UPET 0.3.1 was used with PET-OMat-S to calculate mean nearest-neighbour distance, maximum zone-centre phonon frequency without LO shift and minimum optical phonon frequency. The calculations cover 12 crystals of three elements. The table below gives the results.

| crystal | mean nearest-neighbour distance (Å) | max. phonon at Γ, no LO shift (cm⁻¹) | min. optical phonon at Γ (cm⁻¹) |
|---|---|---|---|
| In2NiF4 (I4/mmm) | 2.27 | 415.90 | −58.3 |
| In3SbP2 (Imm2) | 2.63 | 300.34 | 48.9 |
| FeNiTe2 (P-3m1) | 2.60 | 218.86 | 89.2 |
| B4PN3 (P3m1) | 1.62 | 1104.81 | 215.7 |
| Co2As2O7 (C2/m) | 1.78 | 933.68 | −86.3 |
| CrMo3N2 (C2/m) | 2.04 | 614.02 | 82.4 |
| GaCd3N (Pm-3m) | 2.52 | 325.28 | −27.1 |
| Si5GeSn2 (Cmm2) | 2.46 | 440.89 | 63.3 |
| MnAuSb (half-Heusler) | 2.80 | 130.74 | 115.6 |
| Ta3Si4Ge2 (C222) | 2.59 | 391.79 | 97.5 |
| Hg5SeS4 (Cm) | 2.61 | 260.45 | 25.1 |
| Al2NiRh (C2/m) | 2.52 | 359.24 | 144.2 |

In this table, the mean nearest-neighbour distance and the minimum optical phonon frequency show no clear relation.

In the phonon table, a negative frequency is the convention for an imaginary one. Any imaginary frequency indicates that this form of the structure is unstable.